Using Quantum ESPRESSO at the PBE+D3(BJ) level, we calculated the maximum atomic spin moment and maximum gap near the Fermi level of 7 point defects in crystals that contain chlorine. The values are listed below.

```
crystal,crystal structure,defect,max. spin moment of an atom (μB),max. gap near the Fermi level (eV)
Ca2H2BrCl,P4mm,"S-doped, cell of 24 atoms",0.51,2.74
BiSCl,Pnma,"Sb-doped, cell of 24 atoms",0.21,0.92
CdCl2,R-3m,8.33% Sb,0.34,2.28
AlCl3,C2/m,"12.5% Zn, −1.5% biaxial strain in the (001) plane",0.08,4.90
AlClO,Pmmn,"N-doped, cell of 24 atoms",0.50,4.64
Pb2I3Cl,P3m1,"H interstitial, cell of 37 atoms",0.15,1.77
MgCl2,R-3m,"Mg vacancy, +2% biaxial strain in the (0001) plane, cell of 35 atoms",0.24,5.23
```

The maximum gap near the Fermi level and the maximum atomic spin moment do not appear to be related in any clear way for these crystals. The largest maximum atomic spin moment here is that of S-doped Ca2H2BrCl, 0.51 μB, and the smallest is found for AlCl3 with 12.5% Zn, 0.08 μB.